### Calculated Fermi velocity and density of crystals that contain carbon

The following entries cover 10 crystals that contain carbon. Their Fermi velocity and density are calculated values, obtained with LDA in SIESTA.

| crystal | mean Fermi velocity (×10⁵ m/s) | density (g/cm³) |
|---|---|---|
| CO (zinc blende) | 4.891 | 2.387 |
| AlBC (P-6m2) | 10.001 | 2.955 |
| SiC (WC type) | 10.809 | 3.760 |
| Si2GeC (P-4m2) | 4.910 | 3.950 |
| ZrTiC2 (P4/mmm) | 4.996 | 6.023 |
| V2C (CdI2 type) | 2.276 | 6.067 |
| ZrVC2 (R-3m) | 4.161 | 6.574 |
| NbC (P6_3/mmc) | 5.908 | 6.801 |
| SnC (WC type) | 8.344 | 7.585 |
| HfMoC2 (R-3m) | 5.300 | 11.388 |

The density is highest for HfMoC2 and lowest for CO, the two values being 11.388 g/cm³ and 2.387 g/cm³. No consistent connection between the density and the Fermi velocity can be seen among these crystals.

Calculations with LDA generally underestimate volumes by a small margin, so the densities are slightly overestimated.